This table contains effective electron mass and minimum direct gap of 15 crystals of space group Amm2, computed at the GLLB-SC level with GPAW 26.7.0. The calculations were performed on structures relaxed in advance with PBEsol. The mean atomic mass is not a calculated result. It follows directly from the chemical formula.

| crystal | mean atomic mass (u) | electron mass (mₑ) | minimum direct gap (eV) |
|---|---|---|---|
| Al3BAs4 | 49 | 0.15 | 0.8 |
| GaIn3P4 | 67 | 0.10 | 1.4 |
| Zn3HgSe2S2 | 77 | 0.12 | 1.7 |
| Tl2ICl | 143 | 0.38 | 2.8 |
| TaPb2BiO6 | 90 | 0.69 | 3.3 |
| SrTiO3 | 37 | 0.79 | 4.4 |
| Ba2TiSnO6 | 54 | 0.45 | 4.7 |
| CaTiO3 | 27 | 0.88 | 4.9 |
| NaNbO3 | 33 | 0.60 | 5.1 |
| Ba2HfTiO6 | 60 | 2.66 | 5.2 |
| Ba2ZrTiO6 | 51 | 2.90 | 5.3 |
| Hf3SnO8 | 65 | 0.58 | 5.6 |
| BaZr2PbO6 | 62 | 0.86 | 6.4 |
| ZrHf3O8 | 63 | 1.20 | 7.7 |
| Li8SiGeO8 | 16 | 0.72 | 8.0 |

In general, the effective electron mass is larger where the minimum direct gap is larger. An exception is seen for Li8SiGeO8 and Ba2HfTiO6: Li8SiGeO8 has the larger minimum direct gap of the two (8.0 eV against 5.2 eV), yet its effective electron mass is smaller (0.72 mₑ against 2.66 mₑ). Against the tendency as well, an effective electron mass of 0.58 mₑ is computed for Hf3SnO8, which is smaller than the 0.79 mₑ of SrTiO3, although the minimum direct gap of Hf3SnO8 (5.6 eV) is larger than that of SrTiO3 (4.4 eV). Although the minimum direct gap is almost equal for NaNbO3 (5.1 eV) and Ba2HfTiO6 (5.2 eV), the effective electron mass differs clearly, at 0.60 mₑ against 2.66 mₑ. The 11 crystals that contain oxygen have a mean minimum direct gap of 5.5 eV, against 1.7 eV for the remaining crystals.